The table lists distance to the site's neighbours and change in volume per atom for 10 point defects in crystals that contain tantalum. All values were calculated with PBE in the unnamed code.

<table>
<tr><th>crystal</th><th>crystal structure</th><th>defect</th><th>mean distance to neighbours (Å)</th><th>change in volume (%)</th></tr>
<tr><td>Ta3NbN4</td><td>Cmm2</td><td>12.5% S</td><td>2.352</td><td>5.33</td></tr>
<tr><td>TaAl5</td><td>P6_322</td><td>10% Hg</td><td>2.940</td><td>4.68</td></tr>
<tr><td>TaSi2</td><td>Fddd</td><td>25% Zr</td><td>2.914</td><td>2.49</td></tr>
<tr><td>TaNb2BiO10</td><td>Amm2</td><td>Mo-doped, cell of 28 atoms</td><td>1.864</td><td>0.82</td></tr>
<tr><td>TiTaMo4</td><td>Amm2</td><td>Hf-doped, cell of 36 atoms</td><td>2.975</td><td>0.79</td></tr>
<tr><td>Ta3Mo3N4</td><td>P4mm</td><td>12.5% O</td><td>2.230</td><td>0.21</td></tr>
<tr><td>Ta2NbGe6</td><td>C222</td><td>Ti-doped, cell of 36 atoms</td><td>2.795</td><td>−0.18</td></tr>
<tr><td>TaAgS3</td><td>Cmcm</td><td>5.56% P</td><td>2.492</td><td>−0.39</td></tr>
<tr><td>TiTaAl4</td><td>Amm2</td><td>W-doped, cell of 36 atoms</td><td>2.833</td><td>−0.55</td></tr>
<tr><td>Ta3S2</td><td>Aem2</td><td>W-doped, cell of 40 atoms</td><td>2.433</td><td>−0.57</td></tr>
</table>

Distance to the site's neighbours and change in volume per atom do not follow each other in any clear way in this set. A similar distance to the site's neighbours does not mean a similar change in volume per atom. TaAl5 with 10% Hg and Hf-doped TiTaMo4 show this: 2.940 Å and 2.975 Å, but 4.68 % and 0.79 %. Change in volume per atom spans from −0.57 % for W-doped Ta3S2 to 5.33 % for Ta3NbN4 with 12.5% S. So Ta3NbN4 with 12.5% S has the largest change in volume per atom and W-doped Ta3S2 the smallest change in volume per atom.